For 15 crystals of three elements, we calculate the maximum atomic spin moment and formation energy with PBE+U, running the calculations in VASP 6.6.1, and collect the results in the table below. One column, the mean atomic mass, stands apart: the formula determines it, not the calculations.

| crystal | max. spin moment of an atom (μB) | formation energy (eV/atom) | mean atomic mass (u) |
|---|---|---|---|
| Li2NiF5 (C2/c) | 1.0 | −2.587 | 20.95 |
| KNiF4 (C2/m) | 1.1 | −2.352 | 28.96 |
| Co5AgF12 (Cmmm) | 2.8 | −2.201 | 35.03 |
| Mn11HgO16 (C2) | 4.6 | −1.940 | 37.89 |
| Mn6CdO8 (Fm-3m) | 4.3 | −1.683 | 38.00 |
| CrCdO3 (Pnma) | 2.1 | −1.750 | 42.48 |
| Ni4PbO8 (R-3m) | 1.6 | −0.948 | 43.84 |
| NiWO4 (P2/c) | 1.8 | −1.925 | 51.09 |
| Gd2Fe12Si7 (P-6) | 7.0 | −0.402 | 56.25 |
| EuFe12Co (Fm-3c) | 6.7 | 0.104 | 62.93 |
| Eu6Pd6P17 (I-43m) | 6.7 | −0.739 | 71.62 |
| Gd2Rh9B6 (P6/mmm) | 6.9 | −0.632 | 76.80 |
| Gd3Al2Ni6 (Im-3m) | 7.0 | −0.507 | 79.81 |
| Gd4Zn3Si5 (P-6m2) | 7.0 | −0.623 | 80.46 |
| Gd5In3Cu2 (Cmcm) | 7.1 | −0.298 | 125.78 |

Crystals with a larger maximum atomic spin moment mostly have a higher mean atomic mass as well. The trend does not hold for Mn11HgO16 and NiWO4. The maximum atomic spin moment of Mn11HgO16 (4.6 μB) exceeds that of NiWO4 (1.8 μB), while the mean atomic mass of Mn11HgO16 (37.89 u) is lower than the 51.09 u of NiWO4.